### Films with (110) faces: work function and density of states near the Fermi level

This table covers 19 films with (110) faces. For each, it gives the work function and density of states near the Fermi level, calculated with PBE in VASP 6.6.1. All geometries had been optimized with PBEsol before this work.

| crystal | crystal structure | film | work function (eV) | DOS within 0.2 eV of the Fermi level (states/eV per atom) |
|---|---|---|---|---|
| InN(110) | – | 8 Å, In at the surface | 4.5 | 0.232 |
| LaB6(110) | Pm-3m | 8.8 Å | 5.0 | 0.304 |
| AlIr(110) | CsCl type | 8.5 Å | 5.1 | 0.417 |
| NbC(110) | zinc blende | 10.2 Å | 3.8 | 0.466 |
| AlGaNiRu(110) | P4mm | 6.3 Å | 4.7 | 0.527 |
| ZrTiN2(110) | P4/mmm | 4.4 Å | 2.5 | 0.555 |
| ScAlAg2(110) | Heusler | 9.2 Å | 4.0 | 0.560 |
| Al2RhOs(110) | Heusler | 8.4 Å | 4.8 | 0.574 |
| Li3Cd(110) | Fm-3m | 7.0 Å | 3.5 | 0.580 |
| FeCo2Si(110) | Heusler | 7.8 Å | 4.8 | 0.602 |
| WSiGe(110) | I4mm | 11.5 Å | 4.3 | 0.615 |
| YRh(110) | CsCl type | 7.2 Å | 3.7 | 0.644 |
| Sn(110) | I4_1/amd | 8.2 Å | 4.3 | 0.663 |
| WSi2(110) | I4/mmm | 6.8 Å | 4.3 | 0.702 |
| FeCo(110) | CsCl type | 5.9 Å | 4.9 | 0.757 |
| MnCo2Si(110) | Heusler | 3.9 Å | 4.6 | 0.872 |
| Ta(110) | – | 14 Å, Ta at the surface | 4.7 | 1.241 |
| MgSc2Al(110) | Heusler | 4.9 Å | 3.9 | 1.484 |
| V(110) | bcc | 10.5 Å | 4.8 | 1.620 |

V(110) has the highest density of states near the Fermi level, 1.620 states/eV per atom. InN(110) has the lowest density of states near the Fermi level, 0.232 states/eV per atom. Work function and density of states near the Fermi level vary without a clear pattern across the table.